The table lists density of states near the Fermi level and mean nearest-neighbour distance for 9 films with (100) faces. All values were calculated with PBEsol in Quantum ESPRESSO 7.5.

| crystal | crystal structure | film | DOS within 0.2 eV of the Fermi level (states/eV per atom) | mean nearest-neighbour distance (Å) |
|---|---|---|---|---|
| MoO2(100) | P4_2/mnm | 6.9 Å | 0.627 | 1.9184 |
| SrRu2As2(100) | I4/mmm | 4.2 Å | 0.847 | 2.5270 |
| Co2NiSi6(100) | I4/mmm | 5.6 Å | 0.504 | 2.2830 |
| Cd(100) | I4/mmm | 13.4 Å | 0.329 | 2.8986 |
| Ni2Ir3W5(100) | – | 11 Å, Ni at the surface | 0.780 | 2.6181 |
| Ti2Si3Ge(100) | C2 | 6.3 Å | 0.655 | 2.5368 |
| HfTi2(100) | C2/m | 9.7 Å | 1.444 | 2.7432 |
| VS2(100) | rutile | 17.0 Å | 0.816 | 2.2461 |
| NiGe(100) | – | 8 Å, Ge at the surface | 0.561 | 2.3472 |

No clear link between mean nearest-neighbour distance and density of states near the Fermi level appears here. Compare the two ends. HfTi2(100) shows the highest density of states near the Fermi level, 1.444 states/eV per atom. Cd(100) shows the lowest density of states near the Fermi level, 0.329 states/eV per atom.